Calculations with PBE0 in VASP 6.6.1 gave the maximum atomic spin moment and maximum gap near the Fermi level listed here for 9 point defects in crystals that contain tellurium. Structural relaxation had been done separately, with PBEsol.

| crystal | crystal structure | defect | max. spin moment of an atom (μB) | max. gap near the Fermi level (eV) |
|---|---|---|---|---|
| ZnCd2Te3 | I-4m2 | Mn-doped, cell of 30 atoms | 4.427 | 2.5 |
| MgTe | wurtzite | 5.56% Ga | 0.235 | 1.8 |
| Mg3CdTe3Se | Pmm2 | Mg vacancy (next to 4 Te), cell of 31 atoms | 0.321 | 1.8 |
| ZnTe | wurtzite | Bi-doped, cell of 36 atoms | 0.285 | 1.6 |
| MgZnCd2Te3Se | P1 | Cd vacancy (site 1 of 2), cell of 31 atoms | 0.276 | 1.6 |
| SrLi3GaTe4 | P-43m | Hg-doped, cell of 36 atoms | 0.069 | 1.5 |
| ZnAl2Te2Se2 | C2 | 10% Si | 0.137 | 1.1 |
| HgCdTe2 | P3m1 | Cd-on-Te antisite (next to 1 Cd and 3 Hg), cell of 36 atoms | 0.000 | 1.0 |
| CdTe | zinc blende | Bi-doped, cell of 32 atoms | 0.207 | 0.9 |

The maximum gap near the Fermi level ranged from 0.9 eV for Bi-doped CdTe to 2.5 eV for Mn-doped ZnCd2Te3. On the whole, the maximum gap near the Fermi level rose with the maximum atomic spin moment, though not in every case. Bi-doped ZnTe and MgTe with 5.56% Ga went against this. Bi-doped ZnTe had the larger maximum atomic spin moment, 0.285 μB against 0.235 μB, but its maximum gap near the Fermi level, 1.6 eV, was smaller than the 1.8 eV of MgTe with 5.56% Ga. A further exception appeared when Bi-doped CdTe was compared with Hg-doped SrLi3GaTe4. Despite the larger maximum atomic spin moment of Bi-doped CdTe (0.207 μB, against 0.069 μB for Hg-doped SrLi3GaTe4), the maximum gap near the Fermi level of Bi-doped CdTe came out smaller: 0.9 eV for Bi-doped CdTe and 1.5 eV for Hg-doped SrLi3GaTe4.